## Results for point defects in crystals that contain platinum: density of states near the Fermi level and maximum atomic spin moment

The following table gives calculated values for 6 point defects in crystals that contain platinum: the density of states near the Fermi level and maximum atomic spin moment, obtained with r2SCAN+rVV10 in the unnamed plane-wave code. The crystal structures were relaxed beforehand with PBEsol.

```
crystal      crystal structure                                                       defect  DOS within 0.4 eV of the Fermi level (states/eV per atom)  max. spin moment of an atom (μB)
Fe6AuPt                 P4/mmm  Au-on-Fe antisite (next to 8 Fe and 4 Pt), cell of 32 atoms                                                      0.730                              2.99
FeCo2Pt                   Pmmm                          Fe-on-Pt antisite, cell of 32 atoms                                                      0.856                              3.04
Ni2Pt                     Immm                                 Pt vacancy, cell of 26 atoms                                                      0.959                              0.94
Fe2Ni3Pt3                 Pmm2            Pt-on-Fe antisite (site 2 of 2), cell of 32 atoms                                                      0.638                              3.35
Fe4Ni7Pt5                 Cmm2                                                       10% Ir                                                      0.577                              3.35
Mn3Ni2PtSb3               P3m1                             O interstitial, cell of 37 atoms                                                      0.298                              3.95
```

Crystals with a larger maximum atomic spin moment tend to have a lower density of states near the Fermi level, though not without exception. Not every pair follows the tendency. The Fe-on-Pt antisite in FeCo2Pt has the larger maximum atomic spin moment (3.04 μB, compared with 2.99 μB for the Au-on-Fe antisite in Fe6AuPt), yet its density of states near the Fermi level is higher (0.856 states/eV per atom, compared with 0.730 states/eV per atom). No crystal in the table has a maximum atomic spin moment above that of the O interstitial in Mn3Ni2PtSb3, which is 3.95 μB, and none has one below that of the Pt vacancy in Ni2Pt, which is 0.94 μB.